## Crystals that contain sulfur: calculated band gap and effective electron mass

The band gap and effective electron mass of 6 crystals that contain sulfur were determined by LAK calculations in VASP 6.6.1 and are presented below. The crystal structures entering these calculations had been optimized with r2SCAN+rVV10. The mean atomic mass requires no calculation and is obtained from the chemical formula.

\begin{tabular}{lrrr}
\hline
crystal & band gap (eV) & electron mass (mₑ) & mean atomic mass (u) \\
\hline
GeSeS (P6\_3mc) & 0.413 & 0.313 & 61 \\
GeSb2S4 (R3m) & 0.420 & 0.280 & 63 \\
HfPdS4 (P2/m) & 0.554 & 0.468 & 69 \\
WMo3Se3S5 (Pm) & 0.955 & 0.698 & 72 \\
CoBiS3 (C2/m) & 0.822 & 0.290 & 73 \\
WMo3Te3Se3S2 (Pm) & 0.741 & 0.709 & 96 \\
\hline
\end{tabular}

The mean atomic mass generally follows the band gap, being higher in crystals whose band gap is larger. One departure from the trend concerns WMo3Se3S5 and WMo3Te3Se3S2: the band gap of WMo3Se3S5 is larger (0.955 eV versus 0.741 eV), yet its mean atomic mass (72 u) is lower than that of WMo3Te3Se3S2 (96 u).